Crystals that contain molybdenum: mean nearest-neighbour distance, formation energy and density of states near the Fermi level

Here we compare 17 crystals that contain molybdenum. For each one the table gives the mean nearest-neighbour distance, formation energy and density of states near the Fermi level. The values come from r2SCAN calculations in VASP.

| crystal | mean nearest-neighbour distance (Å) | formation energy (eV/atom) | DOS within 0.2 eV of the Fermi level (states/eV per atom) |
|---|---|---|---|
| WMoP3N (Cm) | 2.042 | -0.31 | 0.166 |
| K2TiMoO6 (P4/mmm) | 2.082 | -2.52 | 0.092 |
| HfVMo2N4 (Pmm2) | 2.123 | -0.99 | 0.309 |
| MoN (rock salt) | 2.165 | -0.11 | 0.842 |
| TiNb2MoN4 (P3m1) | 2.178 | -1.19 | 0.371 |
| TaMoC2 (Imm2) | 2.197 | -0.25 | 0.577 |
| HfW2MoN4 (P-3m1) | 2.197 | -0.64 | 0.333 |
| HfNb2MoC4 (C2/m) | 2.214 | -0.63 | 0.410 |
| ZrMoCN (P3m1) | 2.230 | -0.55 | 0.718 |
| Li2MoGeS6 (R-3) | 2.393 | -0.55 | 0.156 |
| Nb2WMoAs4 (Pmm2) | 2.582 | -0.44 | 0.454 |
| Al3Mo2 (I4/mmm) | 2.632 | -0.12 | 0.455 |
| TiNbMo4 (P2/m) | 2.707 | -0.10 | 0.753 |
| W3Mo5 (C2) | 2.733 | 0.00 | 0.510 |
| Pt2WMo (Pm) | 2.740 | -0.18 | 0.713 |
| W5Mo (Cmmm) | 2.743 | 0.00 | 0.431 |
| Ta2W2Mo (Cm) | 2.755 | -0.09 | 0.518 |

At the top of the mean nearest-neighbour distance scale stands Ta2W2Mo, with 2.755 Å. At the bottom stands WMoP3N, with 2.042 Å. As a rule, a higher formation energy comes with a larger mean nearest-neighbour distance. The rule is a tendency, not a law. Li2MoGeS6 has a formation energy of -0.55 eV/atom and a mean nearest-neighbour distance of 2.393 Å. MoN has a higher formation energy, -0.11 eV/atom. Its mean nearest-neighbour distance, 2.165 Å, is nonetheless smaller. This pair goes against the trend.